On the density of states near the Fermi level, maximum atomic spin moment and degree of spin polarisation near the Fermi level of crystals that contain nickel

For 10 crystals that contain nickel, the density of states near the Fermi level, maximum atomic spin moment and degree of spin polarisation near the Fermi level were calculated with LDA (VWN), using FLEUR. The results are collected in the following table. The calculations started from structures that had already been relaxed with PBEsol.

| crystal | structure | DOS within 0.2 eV of the Fermi level (states/eV per atom) | max. spin moment of an atom (μB) | degree of spin polarisation (%) |
|---|---|---|---|---|
| CoNi2Ru | F-43m | 2.0 | 1.49 | 4.1 |
| MnFeNiPt | Cmmm | 1.6 | 2.61 | 11.7 |
| Fe5Co3NiPt | Amm2 | 1.2 | 2.52 | 13.6 |
| NbCo2Ni | P4/mmm | 0.8 | 0.33 | 36.2 |
| CoNiPt2 | Pmmm | 1.2 | 1.85 | 39.6 |
| CoNi6Pt | R-3m | 1.7 | 1.84 | 56.1 |
| CoNiCu2 | Cm | 1.0 | 1.55 | 62.4 |
| CoNi2Pd | F-43m | 1.5 | 1.90 | 72.9 |
| Ni2Pd | CdI2 type | 1.7 | 0.73 | 76.0 |
| FeNi | CsCl type | 1.6 | 2.62 | 83.3 |

Between the density of states near the Fermi level and the maximum atomic spin moment, no clear relation could be made out for these crystals. Among the crystals of the table, CoNi2Ru had the highest density of states near the Fermi level, at 2.0 states/eV per atom, and NbCo2Ni the lowest, at 0.8 states/eV per atom.